### Calculated values of effective hole mass, effective electron mass and band gap for a set of crystals that contain oxygen

This table collects 11 crystals that contain oxygen. Their effective hole mass, effective electron mass and band gap were calculated with VASP 6.6.1 at the LAK level. We started from structures that had been relaxed with r2SCAN. The mean atomic mass is not a calculated result. It follows directly from the formula.

| crystal | structure | mean atomic mass (u) | hole mass (mₑ) | electron mass (mₑ) | band gap (eV) |
|---|---|---|---|---|---|
| Zr2TiO6 | P-3m1 | 36 | 0.735 | 2.15 | 2.47 |
| LaYAl2O6 | R3 | 38 | 1.986 | 0.82 | 4.76 |
| NaBiO3 | R3c | 56 | 7.260 | 0.66 | 0.81 |
| Lu2YScO6 | R3 | 58 | 1.261 | 0.56 | 4.65 |
| LaTaSn2O6 | R-3 | 65 | 0.716 | 0.51 | 2.98 |
| LaAl2BiO6 | P4_2/mcm | 50 | 1.167 | 0.50 | 3.59 |
| TaAgO3 | R-3c | 67 | 1.856 | 0.50 | 2.48 |
| BaSrHf2O6 | Fm-3m | 68 | 1.272 | 0.49 | 4.49 |
| PbZrO3 | Amm2 | 69 | 0.629 | 0.36 | 3.30 |
| HfPbO3 | Amm2 | 87 | 0.612 | 0.35 | 3.34 |
| HfCd2SnO6 | C2/m | 62 | 2.055 | 0.29 | 2.66 |

On the whole, effective electron mass and mean atomic mass move in opposite directions here: a larger effective electron mass usually comes with a lower mean atomic mass. An example that goes the other way: the effective electron mass of BaSrHf2O6 (0.49 mₑ) is larger than that of HfCd2SnO6 (0.29 mₑ), and still BaSrHf2O6 has a higher mean atomic mass, 68 u compared with 62 u. At the upper end of the effective electron mass range is Zr2TiO6, with 2.15 mₑ. At the lower end is HfCd2SnO6, with 0.29 mₑ.